Calculations with LDA in VASP 6.6.1 supply the effective hole masses of 16 crystals that contain oxygen, which the following table sets side by side. The atomic positions and cell shapes are relaxed beforehand with PBEsol. Unlike the other columns, the mean atomic mass needs no calculation beyond the formula itself.

| crystal | structure | hole mass (mₑ) | mean atomic mass (u) |
|---|---|---|---|
| YOF | R-3m | 2.646 | 41.30 |
| MgZnSi2O6 | I222 | 2.574 | 24.18 |
| Zr3HfO8 | Pm | 2.286 | 48.35 |
| TaNbO5 | Pmn2_1 | 2.234 | 50.55 |
| Mg2SiGeO6 | R3 | 2.173 | 24.53 |
| HfMoO5 | C2/m | 1.987 | 50.63 |
| Cd2GeSnO6 | R3 | 1.955 | 51.22 |
| YTaO4 | P-4m2 | 1.358 | 55.64 |
| Si2GeSnO8 | Imm2 | 1.316 | 31.29 |
| Ba3Sc2O6 | I4/mmm | 1.314 | 54.35 |
| BaSrZr2O6 | Amm2 | 1.262 | 50.34 |
| YScGa2O6 | P2_1/c | 1.128 | 36.93 |
| BaZrAl2O6 | R32 | 1.045 | 37.85 |
| Ba3In2O5F2 | I4/mmm | 0.782 | 63.30 |
| Pb2SbAs3O12 | P312 | 0.629 | 52.94 |
| ScAlO3 | cubic perovskite | 0.623 | 23.99 |

YOF has the largest effective hole mass in the table, 2.646 mₑ, while ScAlO3 has the smallest, 0.623 mₑ. The mean atomic mass and the effective hole mass show no clear relation in this table. On average, the effective hole mass comes to 1.022 mₑ for the 3 crystals that contain scandium and to 1.711 mₑ for the rest. The mean atomic mass barely separates MgZnSi2O6 (24.18 u) from ScAlO3 (23.99 u). The effective hole mass does, with 2.574 mₑ against 0.623 mₑ.